**Table of mean nearest-neighbour distance and formation energy for crystals that contain cobalt**

Below are 7 crystals that contain cobalt with their mean nearest-neighbour distance and formation energy. The values come from calculations with PBEsol, run in GPAW. The mean atomic mass needs no calculation. The formula alone fixes it.

```
crystal    structure  mean atomic mass (u)  mean nearest-neighbour distance (Å)  formation energy (eV/atom)
CoRu            R-3m                    80                               2.5442                       0.192
CoNi2Mo        F-43m                    68                               2.4646                       0.073
Al2Co5Cu        P3m1                    52                               2.4373                      -0.058
CoNiGe2       Pmc2_1                    66                               2.3158                      -0.353
CoSi       CsCl type                    44                               2.3915                      -0.503
Cs3CoBr5      I4/mcm                    95                               2.9096                      -1.453
TiCo2SnO6         R3                    38                               1.9671                      -1.638
```

Most pairs of crystals follow one pattern. The one with the higher mean atomic mass also has the larger mean nearest-neighbour distance. Compare CoNiGe2 and Al2Co5Cu. The mean atomic mass is higher for CoNiGe2 (66 u) than for Al2Co5Cu (52 u). The mean nearest-neighbour distance is smaller for CoNiGe2 (2.3158 Å) than for Al2Co5Cu (2.4373 Å). The mean nearest-neighbour distance is largest for Cs3CoBr5 (2.9096 Å) and smallest for TiCo2SnO6 (1.9671 Å).